Elastic constant C11, elastic constant C12 and shear modulus for a set of crystals that contain cadmium

The values of elastic constant C11, elastic constant C12 and shear modulus below were calculated, not measured. They cover 18 crystals that contain cadmium and were obtained with PET-OMAD-S in UPET.

| crystal | structure | C11 (GPa) | C12 (GPa) | shear modulus (GPa) |
|---|---|---|---|---|
| CdPt3 | Cu3Au type | 241.5 | 173 | 57.2 |
| Cd8TeSe3S4 | P3m1 | 73.4 | 45 | 15.0 |
| Ga2CdS4 | I-4 | 59.4 | 26 | 22.5 |
| CdSnBiAs | R3m | 73.6 | 37 | 11.9 |
| Mg2Zn2CdTe5 | I-4m2 | 64.8 | 21 | 15.6 |
| CdTe | NiAs type | 66.3 | 44 | 7.0 |
| MgCd2Te3 | I-4m2 | 58.4 | 23 | 11.9 |
| Al2CdS4 | I-4 | 61.5 | 28 | 22.7 |
| Li2MgCd | F-43m | 38.6 | 29 | 14.9 |
| SrCd | CsCl type | 43.8 | 20 | 17.3 |
| Be5CdTe6 | P31m | 96.8 | 38 | 30.1 |
| MgCd2SeS2 | P3m1 | 81.8 | 44 | 16.1 |
| Na6CdBr8 | Fm-3m | 35.1 | 8 | 10.2 |
| MgCdTe2 | R3m | 56.7 | 31 | 11.1 |
| ZnCdTeSe | P3m1 | 68.2 | 36 | 17.6 |
| Cd8Te3Se4S | R3m | 69.8 | 38 | 13.5 |
| Na4MgCd | I422 | 15.0 | 14 | 3.8 |
| KCdCl3 | cubic perovskite | 63.9 | 19 | 13.6 |

Crystals with a higher elastic constant C11 mostly have a higher elastic constant C12 as well. One exception involves KCdCl3 and Li2MgCd. Of the two, KCdCl3 has the higher elastic constant C11, 63.9 GPa to 38.6 GPa. Its elastic constant C12, at 19 GPa, is lower than the 29 GPa of Li2MgCd. CdPt3 has the highest elastic constant C12 in the table, at 173 GPa. Na6CdBr8 has the lowest, at 8 GPa.